### Calculated effective hole mass, band gap and effective electron mass of crystals that contain magnesium

The table lists the effective hole mass, band gap and effective electron mass of 10 crystals that contain magnesium, as calculated with PBEsol in GPAW 26.7.0 with local orbitals. No calculation is involved in the mean atomic mass, which is fixed by the formula.

```
crystal     structure  hole mass (mₑ)  band gap (eV)  electron mass (mₑ)  mean atomic mass (u)
MgZnHgTe3        P3m1             0.1           0.43                0.05                112.18
MgPbTeSe         P3m1             0.4           0.90                0.39                109.52
MgCdTe2         P-4m2             0.3           1.40                0.12                 97.98
MgCd2Te2Se       P3m1             0.2           0.80                0.09                 97.22
MgCd2Te2S       I-4m2             0.3           1.08                0.12                 89.40
MgZnCd2Se4         Pm             0.3           1.05                0.10                 78.80
MgZn2Se3        I-4m2             0.3           1.56                0.12                 65.33
Mg3CdSe3S         R3m             0.4           1.96                0.17                 56.79
Mg3HgSeS3        P3m1             0.4           1.18                0.16                 56.08
MgZn2SeS2        Imm2             0.4           1.98                0.17                 49.69
```

The effective electron mass ranges from 0.05 mₑ for MgZnHgTe3 to 0.39 mₑ for MgPbTeSe. Crystals with a larger effective hole mass mostly have a larger effective electron mass as well.